In the table that follows, each of 8 crystals that contain sulfur is listed with its volume per atom and elastic constant C33, as calculated in VASP 6.6.1 with PBEsol.

| crystal | volume per atom (Å³) | C33 (GPa) |
|---|---|---|
| MgCd3Se2S2 (P3m1) | 25.939 | 85 |
| Mg2Hg2SeS3 (P3m1) | 24.848 | 79 |
| Sn6SeS5 (P-3m1) | 24.048 | 86 |
| GeSn3S4 (R3m) | 23.263 | 53 |
| ZrHgS3 (R-3c) | 22.155 | 95 |
| CuAg2PS4 (I-4) | 19.261 | 85 |
| LiBePS4 (I-4) | 18.674 | 51 |
| LiInS2 (I4_1/amd) | 18.541 | 81 |

In this set of crystals, knowing the volume per atom tells us little about the elastic constant C33.